Mean nearest-neighbour distance, surface energy and work function, computed for films that contain niobium

This table contains 8 films that contain niobium with their mean nearest-neighbour distance, surface energy and work function, calculated with PBEsol in Quantum ESPRESSO.

```
crystal            crystal structure    film  mean nearest-neighbour distance (Å)  surface energy (J/m²)  work function (eV)
TaNbC2(100)                     C2/m  11.0 Å                                2.164                    3.5                 4.1
Nb2AsP(010)                     Imm2   5.1 Å                                2.498                    2.8                 4.5
ZrNbN2(11-20)                  P-6m2   6.1 Å                                2.089                    2.6                 3.8
NbCu(10-10)                NiAs type   3.4 Å                                2.396                    2.3                 3.1
Hf2Ti2NbC5(010)                 Imm2   4.5 Å                                2.139                    2.0                 3.4
Nb2CoCuSn2(11-20)               P3m1   8.7 Å                                2.524                    1.7                 4.5
BaNbMnAs2(100)                 I-4m2   6.0 Å                                2.630                    1.3                 3.4
NbVO4(100)                     I-4m2   5.8 Å                                1.882                    0.8                 4.0
```

The values of surface energy give no clear indication of work function here.